### Calculated volume per atom and band gap for crystals that contain rubidium

The volume per atom and band gap tabulated here were calculated for 18 crystals that contain rubidium. The calculations used r2SCAN and were run in the unnamed code. The mean atomic mass listed here requires no calculation beyond averaging the atomic masses in the formula.

| crystal | structure | mean atomic mass (u) | volume per atom (Å³) | band gap (eV) |
|---|---|---|---|---|
| RbZnF3 | cubic perovskite | 42 | 13.86 | 4.66 |
| RbKBaSr5 | Amm2 | 87 | 63.37 | 0.00 |
| Rb2Sn2O3 | R-3m | 65 | 23.30 | 1.37 |
| Rb5AgTe3 | P-62m | 102 | 49.21 | 1.41 |
| RbCl | rock salt | 60 | 36.18 | 5.55 |
| RbBiF4 | R-3m | 62 | 18.29 | 5.23 |
| RbAgSe | half-Heusler | 91 | 31.31 | 0.80 |
| Rb5CuSe3 | P-62m | 81 | 39.99 | 0.64 |
| Rb2P3 | Fmmm | 53 | 32.16 | 0.99 |
| RbKBa3Sr3 | Pm | 100 | 66.28 | 0.00 |
| RbYbSeS | R3m | 92 | 28.50 | 0.00 |
| RbBrO3 | R3m | 43 | 17.98 | 4.39 |
| Cs3RbPt2Cl12 | P-4m2 | 72 | 29.95 | 2.25 |
| Rb2Pb2IBr2Cl3 | Pmm2 | 98 | 40.37 | 2.05 |
| Rb3As5O9 | P31m | 46 | 20.83 | 3.57 |
| RbTi2PC | P4mm | 45 | 23.26 | 0.00 |
| RbKSr6 | P-6m2 | 81 | 61.93 | 0.00 |
| RbNbO3 | R3m | 45 | 13.72 | 3.05 |

The largest volume per atom in the table belongs to RbKBa3Sr3 (66.28 Å³). The smallest volume per atom belongs to RbNbO3 (13.72 Å³). As a rule, though not without exceptions, the crystals with a larger volume per atom are also those with a higher mean atomic mass. One departure from the trend involves RbCl and RbYbSeS. The volume per atom is 36.18 Å³ for RbCl and 28.50 Å³ for RbYbSeS, whereas the mean atomic mass is 60 u and 92 u respectively, so the mean atomic mass of RbCl is lower despite its larger volume per atom. A mean volume per atom of 63.86 Å³ is found for the 3 crystals that contain strontium, and one of 27.93 Å³ for those that do not.